Using VASP with PBEsol, I obtained mean nearest-neighbour distance, band gap and effective electron mass for 12 crystals that contain calcium. These are listed in the table.

```json
[
  {"crystal": "Ca2TiPbO6", "structure": "P4/mmm", "mean nearest-neighbour distance (Å)": 2.1107, "band gap (eV)": 0.36, "electron mass (mₑ)": 0.2},
  {"crystal": "CaMgPb2P4", "structure": "P222_1", "mean nearest-neighbour distance (Å)": 2.6160, "band gap (eV)": 0.55, "electron mass (mₑ)": 0.1},
  {"crystal": "RbCaInP2", "structure": "P-4m2", "mean nearest-neighbour distance (Å)": 2.8546, "band gap (eV)": 0.81, "electron mass (mₑ)": 0.2},
  {"crystal": "CaTa2SnO7", "structure": "Imma", "mean nearest-neighbour distance (Å)": 2.0594, "band gap (eV)": 1.01, "electron mass (mₑ)": 0.8},
  {"crystal": "CaZnAsI", "structure": "Pmm2", "mean nearest-neighbour distance (Å)": 2.6480, "band gap (eV)": 1.02, "electron mass (mₑ)": 0.2},
  {"crystal": "CaTaBiO6", "structure": "F-43m", "mean nearest-neighbour distance (Å)": 2.0664, "band gap (eV)": 1.07, "electron mass (mₑ)": 0.3},
  {"crystal": "CaMgSe2", "structure": "P4/mmm", "mean nearest-neighbour distance (Å)": 2.8433, "band gap (eV)": 1.29, "electron mass (mₑ)": 0.3},
  {"crystal": "BaCaSnO4", "structure": "Cmc2_1", "mean nearest-neighbour distance (Å)": 2.1605, "band gap (eV)": 2.60, "electron mass (mₑ)": 0.4},
  {"crystal": "Ba3Sr2CaO6", "structure": "P-62m", "mean nearest-neighbour distance (Å)": 2.5431, "band gap (eV)": 2.68, "electron mass (mₑ)": 0.6},
  {"crystal": "Ca2ZrTiO6", "structure": "P4mm", "mean nearest-neighbour distance (Å)": 1.9961, "band gap (eV)": 2.95, "electron mass (mₑ)": 0.8},
  {"crystal": "Ca2LaNbO6", "structure": "Fm-3m", "mean nearest-neighbour distance (Å)": 2.2075, "band gap (eV)": 2.97, "electron mass (mₑ)": 0.6},
  {"crystal": "CaHf2ZnO4F4", "structure": "Cm", "mean nearest-neighbour distance (Å)": 2.0989, "band gap (eV)": 3.99, "electron mass (mₑ)": 0.6}
]
```

The mean nearest-neighbour distance and the effective electron mass tend to move in opposite directions: a larger mean nearest-neighbour distance usually comes with a smaller effective electron mass. Ba3Sr2CaO6 and CaTaBiO6 are an exception. Ba3Sr2CaO6 has the larger mean nearest-neighbour distance (2.5431 Å against 2.0664 Å). Yet its effective electron mass is larger, at 0.6 mₑ against 0.3 mₑ. With mean nearest-neighbour distances of 2.0594 Å and 2.0664 Å, CaTa2SnO7 and CaTaBiO6 are nearly alike in this respect, but not in effective electron mass, which is 0.8 mₑ and 0.3 mₑ. I find the largest mean nearest-neighbour distance for RbCaInP2 (2.8546 Å) and the smallest for Ca2ZrTiO6 (1.9961 Å).